Formation energy, basal-plane thermal expansion coefficient at 300 K and elastic constant C33 of crystals that contain antimony: calculated values

Scope: 20 crystals that contain antimony. Quantities: formation energy, basal-plane thermal expansion coefficient at 300 K and elastic constant C33. Method: PET-OMAD-S, run in UPET 0.3.1. The mean atomic mass is not a calculated result. It follows from the chemical formula.

| crystal | structure | formation energy (eV/atom) | mean atomic mass (u) | basal-plane thermal expansion coefficient at 300 K (×10⁻⁶/K) | C33 (GPa) |
|---|---|---|---|---|---|
| AlBSbN | R3m | -0.2784 | 43 | 2 | 259 |
| Mg3Sb2 | P-3m1 | -0.3843 | 63 | 16 | 75 |
| GaBSb2 | P-4m2 | 0.2450 | 81 | 5 | 113 |
| KSnSb | P6_3mc | -0.3448 | 93 | 11 | 33 |
| In4SbAs3 | P3m1 | -0.1482 | 101 | 6 | 93 |
| KZnSb | P4/nmm | -0.3526 | 75 | 14 | 34 |
| AlB2SbP2 | P3m1 | -0.0073 | 39 | 6 | 236 |
| Al2SbAs | P3m1 | -0.2373 | 63 | 7 | 115 |
| BaLiSb | P6_3/mmc | -0.9549 | 89 | 23 | 43 |
| AlSb | wurtzite | -0.1148 | 74 | 1 | 104 |
| Ga2SbAs | P-4m2 | -0.1950 | 84 | 7 | 83 |
| Al2GaSb2P | P3m1 | -0.2058 | 66 | 4 | 114 |
| Ga3SbP2 | P3m1 | -0.2483 | 65 | 6 | 138 |
| Al4SbAs3 | P3m1 | -0.3250 | 57 | 2 | 126 |
| KCdSb | P4/nmm | -0.3975 | 91 | 32 | 34 |
| InSb | wurtzite | -0.0715 | 118 | -3 | 83 |
| Al3SbP2 | P3m1 | -0.3562 | 44 | 4 | 139 |
| KMgSb | P4/nmm | -0.6019 | 62 | 25 | 35 |
| GaAlSb2 | P3m1 | -0.1153 | 85 | 6 | 101 |
| Ca2Sb | I4/mmm | -0.9184 | 67 | 22 | 97 |

Crystals with a larger basal-plane thermal expansion coefficient at 300 K mostly have a lower formation energy. The tendency does not hold for Ga2SbAs and Al3SbP2. Although Ga2SbAs has the larger basal-plane thermal expansion coefficient at 300 K, 7 ×10⁻⁶/K against 4 ×10⁻⁶/K, its formation energy of -0.1950 eV/atom is higher than the -0.3562 eV/atom of Al3SbP2. For the 4 crystals that contain potassium, the mean basal-plane thermal expansion coefficient at 300 K is 20 ×10⁻⁶/K, compared with 7 ×10⁻⁶/K for the others. The basal-plane thermal expansion coefficient at 300 K ranges from -3 ×10⁻⁶/K for InSb to 32 ×10⁻⁶/K for KCdSb.